# Point defects in crystals that contain silicon: substitution energy and change in volume per atom

For 8 point defects in crystals that contain silicon, the substitution energy and change in volume per atom were calculated at the PBEsol level in the unnamed code. The results are tabulated below.

| crystal | crystal structure | defect | substitution energy (eV) | change in volume (%) |
|---|---|---|---|---|
| Co3PdSi3Ge | R3 | Pb-doped, cell of 32 atoms | 2.4 | 3.0 |
| ZnSiN2 | I-42d | In-doped, cell of 32 atoms | 2.8 | 2.7 |
| Ir4SiGe3 | R3 | Sb-doped, cell of 32 atoms | 1.7 | 2.4 |
| WMoSi4C6 | P3m1 | Bi-doped, cell of 48 atoms | 4.6 | 2.4 |
| Ti3Ta2Si3 | Ama2 | Sb-doped, cell of 32 atoms | 1.5 | 1.8 |
| Cr3Si | Pm-3n | Al-doped, cell of 32 atoms | 1.3 | 0.6 |
| Mn5Si3 | P6_3/mcm | Fe-doped, cell of 32 atoms | 0.1 | -0.1 |
| Si3Ge | P2/m | P-doped, cell of 32 atoms | 0.2 | -0.7 |

- The substitution energy ranged from 0.1 eV for Fe-doped Mn5Si3 to 4.6 eV for Bi-doped WMoSi4C6.
- As a rule, where the substitution energy was higher, the change in volume per atom was larger too.
- Against the tendency, Bi-doped WMoSi4C6 shows a higher substitution energy than Pb-doped Co3PdSi3Ge (4.6 eV vs. 2.4 eV), while its change in volume per atom is smaller (2.4 % vs. 3.0 %).

The defects were treated as neutral. Energies were referenced to exchange of atoms with the pure elements.